## Crystals of space group Pbam and their calculated lattice parameter a and band gap

We consider 7 crystals of space group Pbam. Their lattice parameter a and band gap were calculated at the PBEsol level with the unnamed code and are listed in the table.

| crystal | a (Å) | band gap (eV) |
|---|---|---|
| Mg2SnO4 | 5.171 | 2.91 |
| Nb2O5 | 5.654 | 2.55 |
| Na2MnCl4 | 6.885 | 1.82 |
| Zn2SnO4 | 5.177 | 1.31 |
| Cd2SnO4 | 5.571 | 0.48 |
| Ca2Mn2O5 | 5.349 | 0.00 |
| Ca2Cr2O5 | 5.214 | 0.00 |

Sorting the crystals by band gap does not bring any clear order into their lattice parameters a. Among these crystals, Na2MnCl4 has the largest lattice parameter a, 6.885 Å, and Mg2SnO4 the smallest, 5.171 Å.